Computed with PBE+D3 (VASP 6.6.1): electron affinity and ionisation energy for 9 films that contain oxygen. The structures were relaxed with PBEsol beforehand.

| crystal | crystal structure | film | electron affinity (eV) | ionisation energy (eV) |
|---|---|---|---|---|
| GeSnO4(100) | Cmmm | 12.9 Å | 7.13 | 7.9 |
| GeO2(100) | rutile | 6.6 Å | 6.05 | 8.5 |
| SiGeO4(110) | I4_1md | 4.3 Å | 5.54 | 8.7 |
| CaSb2O6(11-20) | P-31m | 5.3 Å | 5.39 | 7.3 |
| Cu2O(111) | Pn-3m | 12.2 Å | 4.24 | 4.7 |
| SrCu2O3(100) | Pmmn | 7.9 Å | 4.23 | 4.3 |
| GaPO4(110) | C222_1 | 9.9 Å | 4.14 | 8.1 |
| Al2O3(100) | C2/m | 17.2 Å | 2.50 | 6.8 |
| Li2CdSiO4(100) | C2/m | 9.6 Å | 0.97 | 2.9 |

The largest electron affinity belongs to GeSnO4(100) (7.13 eV) and the smallest to Li2CdSiO4(100) (0.97 eV). Crystals with a higher ionisation energy mostly have a larger electron affinity too. SiGeO4(110) breaks the pattern relative to GeSnO4(100), with a higher ionisation energy (8.7 eV vs 7.9 eV) but a smaller electron affinity (5.54 eV vs 7.13 eV). For the 3 entries that contain germanium, the electron affinity averages 6.24 eV. The remaining ones average 3.58 eV.